# Crystals that contain potassium: band gaps

Let's look at 8 crystals that contain potassium. We use VASP with r2SCAN to calculate their band gaps, and the table sums them up. The structures we start from come out of an earlier relaxation with PBEsol, not with the method used here. We work out the mean atomic mass from the formula, so it isn't a result of the calculations.

```
crystal                   band gap (eV)  mean atomic mass (u)
K3NaS2O8 (P-3m1)                   6.33                  23.7
KTi2BiO6 (P4/mmm)                  2.29                  44.0
KNbO3 (cubic perovskite)           1.95                  36.0
K4HgAs2 (R-3m)                     1.12                  72.4
K6TeC (P-6m2)                      0.00                  46.8
KFe2As2 (I4/mmm)                   0.00                  60.1
KVSeO (Pmm2)                       0.00                  46.3
K2Hg2BiSb (P-6m2)                  0.00                 135.0
```

We get a mean band gap of 2.64 eV for the 4 crystals that contain oxygen and 0.28 eV for all the others. When the band gap goes up, the mean atomic mass mostly goes down. Compare K4HgAs2 with KVSeO. With 1.12 eV against 0.00 eV, K4HgAs2 has the larger band gap, yet its mean atomic mass of 72.4 u comes out higher than the 46.3 u we find for KVSeO.